Using the unnamed code at the HSE06 level, we calculated the volume per atom and density of 9 crystals that contain zirconium. The values are listed below. The mean atomic mass is determined by the formula and does not depend on the calculations.

```
crystal	volume per atom (Å³)	density (g/cm³)	mean atomic mass (u)
ZrNb3N4 (Pm-3m)	10.8	8.167	53
ZrCoO3 (R-3)	11.6	5.658	40
ZrTaCo4Si4 (Cmmm)	12.7	8.115	62
Ba2ZrGeO6 (P4/mmm)	13.4	6.638	53
Ba2ZrHfO6 (P4/mmm)	14.6	7.262	64
Zr3Al3Cu2Rh (P-62m)	16.8	6.407	65
ZrTa8Nb (P-1)	18.5	14.629	163
ZrZnCu2Se4 (I-4)	23.6	5.275	75
ZrPb2 (P2_1/m)	25.1	11.149	169
```

- The volume per atom ranges from 10.8 Å³ for ZrNb3N4 to 25.1 Å³ for ZrPb2.
- As the mean atomic mass becomes higher, the volume per atom mostly becomes larger too, with some exceptions.
- ZrNb3N4 and ZrCoO3 go against this tendency. The mean atomic mass is higher for ZrNb3N4 (53 u) than for ZrCoO3 (40 u), whereas the volume per atom of ZrNb3N4, 10.8 Å³, is smaller than that of ZrCoO3, 11.6 Å³.
- For the 3 crystals that contain oxygen, the mean volume per atom comes to 13.2 Å³. For all other crystals it is 17.9 Å³.